## Table of ionisation energy, effective hole mass and energy above the bulk for sheets that contain antimony

12 sheets that contain antimony with their ionisation energy, effective hole mass and energy above the bulk, calculated with PBE+D3(BJ) in VASP 6.6.1.

| crystal | form | ionisation energy (eV) | hole mass (mₑ) | energy above the bulk (J/m²) |
|---|---|---|---|---|
| Sb2Te2O | single layer | 4.5 | 0.5 | 0.56 |
| Sb6Te8S | 2 layers | 4.7 | 0.2 | 0.44 |
| BiSb3Te3Se3 | 2 layers | 4.8 | 0.3 | 0.44 |
| BiSb5Te6Se3 | 2 layers | 4.8 | 0.3 | 0.44 |
| BiSb5Te9 | single layer | 5.0 | 0.5 | 0.46 |
| Sb2Se3 | 4 layers | 5.0 | 0.4 | 0.55 |
| Sb2Te2S | single layer | 5.0 | 0.3 | 0.48 |
| Bi2Sb2Te5Se | single layer | 5.1 | 0.2 | 0.45 |
| ScSbTe3 | single layer | 5.2 | 0.4 | 0.41 |
| BiSbSe3 | single layer | 5.7 | 0.7 | 0.41 |
| SbI3 | 3 layers | 6.0 | 5.1 | 0.22 |
| SbAsI6 | single layer | 6.0 | 1.1 | 0.22 |

Crystals with a higher energy above the bulk mostly have a lower ionisation energy. For Sb2Se3 the energy above the bulk is higher than for Sb6Te8S (0.55 J/m², 0.44 J/m²), but the ionisation energy is higher (5.0 eV, 4.7 eV). Likewise, BiSb5Te9 has a higher energy above the bulk than BiSb3Te3Se3 (0.46 J/m² against 0.44 J/m²) but a higher ionisation energy (5.0 eV against 4.8 eV). Crystals that contain tellurium (8 of them) average 4.9 eV in ionisation energy, against 5.7 eV for the others.